### Computed effective electron mass and minimum direct gap for a set of crystals of space group Fm-3m that contain fluorine

For 10 crystals of space group Fm-3m that contain fluorine, the table reports the effective electron mass and minimum direct gap. All entries come from r2SCAN calculations that we run in VASP 6.6.1. A preceding relaxation with PBEsol provides the crystal structures used here.

| crystal | electron mass (mₑ) | minimum direct gap (eV) |
|---|---|---|
| Rb2KScF6 | 0.527 | 7.465 |
| K3GaF6 | 0.559 | 6.818 |
| Rb2KInF6 | 0.561 | 6.388 |
| NaSbF6 | 0.943 | 5.832 |
| Cs2NaBiF6 | 1.472 | 5.809 |
| Rb2KBiF6 | 2.559 | 5.357 |
| Cs2AgBiF6 | 0.738 | 3.871 |
| Na2ScInF6 | 0.802 | 2.652 |
| Cs2InBiF6 | 0.427 | 2.195 |
| Cs2CuBiF6 | 0.874 | 1.763 |

The minimum direct gap and the effective electron mass show no clear relation in this table. The table spans effective electron mass values between 0.427 mₑ, for Cs2InBiF6, and 2.559 mₑ, for Rb2KBiF6.